### Results for elemental crystals, density and volume per atom

Below are density and volume per atom for 9 elemental crystals. Every value comes from PBE calculations done in VASP 6.6.1.

| crystal | density (g/cm³) | volume per atom (Å³) |
|---|---|---|
| Cr (P4/nmm) | 7.46 | 11.57 |
| V (I4/mmm) | 6.21 | 13.63 |
| Ir (P-1) | 20.74 | 15.39 |
| P (I2_13) | 2.08 | 24.67 |
| Sb (P2_1/m) | 6.73 | 30.05 |
| Sr (I4_1/amd) | 2.62 | 55.59 |
| K (P-1) | 0.88 | 73.82 |
| Rb (hcp) | 1.55 | 91.36 |
| Rb (P6_3/mmc) | 1.55 | 91.51 |

On the whole, volume per atom and density move in opposite directions. Where the volume per atom is larger, the density is mostly lower. An exception is Rb (P6_3/mmc) against K. Its volume per atom is larger (91.51 Å³ against 73.82 Å³), yet its density is higher (1.55 g/cm³ against 0.88 g/cm³). Density of Rb (P6_3/mmc) exceeds that of K even with a larger volume per atom, because its atoms weigh more on average, 85.5 u compared with 39.1 u. Of all entries, Ir comes out with the highest density (20.74 g/cm³) and K with the lowest density (0.88 g/cm³).